Results for crystals that contain oxygen: density, volume per atom and shear modulus

The following table holds density, volume per atom and shear modulus of 9 crystals that contain oxygen, as computed with rigid-ion Morse in LAMMPS. The mean atomic mass is not a calculated result. It follows directly from the formula.

| crystal | density (g/cm³) | mean atomic mass (u) | volume per atom (Å³) | shear modulus (GPa) |
|---|---|---|---|---|
| SiSn3O8 (C2/m) | 6.4 | 43 | 10.990 | 119.75 |
| TiSiSn2O8 (Cmm2) | 5.7 | 37 | 10.628 | 129.47 |
| CaMgCr4O8 (F-43m) | 4.2 | 29 | 11.428 | 45.17 |
| ZrTi3O8 (C222) | 4.1 | 30 | 12.146 | 58.38 |
| MgNiO2 (P-3m1) | 5.1 | 29 | 9.357 | 108.05 |
| CaZrO3 (R-3) | 4.3 | 36 | 13.919 | 60.93 |
| SiGeSn6O16 (Pmmm) | 6.6 | 45 | 11.181 | 118.72 |
| MgZn4O5 (C2/m) | 6.6 | 37 | 9.146 | 110.87 |
| Ba3ZrTiSnO9 (Amm2) | 6.5 | 54 | 13.868 | 94.43 |

For the shear modulus, TiSiSn2O8 leads the table with 129.47 GPa, and CaMgCr4O8 comes last with 45.17 GPa. The density and the shear modulus tend to rise together here: a higher density usually comes with a higher shear modulus. Not every pair follows the pattern. For MgZn4O5 and TiSiSn2O8, the densities are 6.6 g/cm³ and 5.7 g/cm³, so MgZn4O5 has the higher density, yet the shear moduli are 110.87 GPa and 129.47 GPa, and the shear modulus of MgZn4O5 is the lower one.